Surface energy, mean nearest-neighbour distance and work function for films with (001) faces that contain antimony

For a first look at films with (001) faces that contain antimony, the table shows the surface energy, mean nearest-neighbour distance and work function of 9 of them, as calculated with PBEsol in VASP.

| crystal | crystal structure | film | surface energy (J/m²) | mean nearest-neighbour distance (Å) | work function (eV) |
|---|---|---|---|---|---|
| CoSbS(001) | Pbca | 17.3 Å | 0.884 | 2.273 | 4.6 |
| NiSbS(001) | P2_13 | 8.8 Å | 0.620 | 2.332 | 4.6 |
| RuSbS(001) | P2_1/c | 8.6 Å | 1.282 | 2.356 | 4.7 |
| CrSb2(001) | Pnnm | 7.9 Å | 0.992 | 2.638 | 4.3 |
| PdSb2(001) | C2/c | 6.0 Å | 0.827 | 2.667 | 4.7 |
| Ti3Sn2Sb2(001) | C2/m | 10.7 Å | 0.720 | 2.736 | 4.5 |
| MgSb2(001) | P2_1/m | 8.4 Å | 0.459 | 2.874 | 3.9 |
| SnSb(001) | rock salt | 6.1 Å | 0.245 | 2.915 | 4.5 |
| LaSb(001) | rock salt | 12.9 Å | 0.581 | 3.187 | 3.9 |

There is a tendency here: a higher surface energy usually goes along with a smaller mean nearest-neighbour distance. The trend is not followed by RuSbS(001) and CoSbS(001). The surface energy of RuSbS(001) is higher (1.282 J/m², against 0.884 J/m² for CoSbS(001)), while the mean nearest-neighbour distance of RuSbS(001), at 2.356 Å, is larger than the 2.273 Å of CoSbS(001). The highest surface energy belongs to RuSbS(001) (1.282 J/m²), and the lowest to SnSb(001) (0.245 J/m²). The crystals that contain sulfur, 3 in all, have a mean surface energy of 0.929 J/m², while the other crystals have a mean of 0.637 J/m².